### Calculated basal-plane Drude plasma energy, mean nearest-neighbour distance and c-axis product of resistivity and mean free path for crystals of space group P4/mmm that contain molybdenum

The values of basal-plane Drude plasma energy, mean nearest-neighbour distance and c-axis product of resistivity and mean free path below were calculated, not measured. They cover 8 crystals of space group P4/mmm that contain molybdenum and were obtained with r2SCAN in the unnamed code.

```
crystal   basal-plane Drude plasma energy (eV)  mean nearest-neighbour distance (Å)  c-axis product of resistivity and mean free path (×10⁻¹⁶ Ω m²)
NbRuMo2                                   5.68                               2.7288                                                             6.5
Ti3Rh2Mo                                  4.02                               2.6639                                                            19.9
AlCu2Mo3                                  5.75                               2.6433                                                            31.9
Ti2CuMo                                   4.83                               2.6884                                                             9.2
NbWMo2                                    7.57                               2.7604                                                             8.2
WMoSi4                                    2.32                               2.5878                                                            48.4
Ti2GaMo                                   4.56                               2.7231                                                            17.1
AlRu3Mo2                                  7.38                               2.6296                                                            14.1
```

The mean nearest-neighbour distance and the c-axis product of resistivity and mean free path tend to move in opposite directions. Ti3Rh2Mo and AlRu3Mo2 go against the tendency. The mean nearest-neighbour distance is larger for Ti3Rh2Mo, at 2.6639 Å against 2.6296 Å. Its c-axis product of resistivity and mean free path is still larger, at 19.9 ×10⁻¹⁶ Ω m² against 14.1 ×10⁻¹⁶ Ω m². The largest mean nearest-neighbour distance belongs to NbWMo2. The smallest belongs to WMoSi4.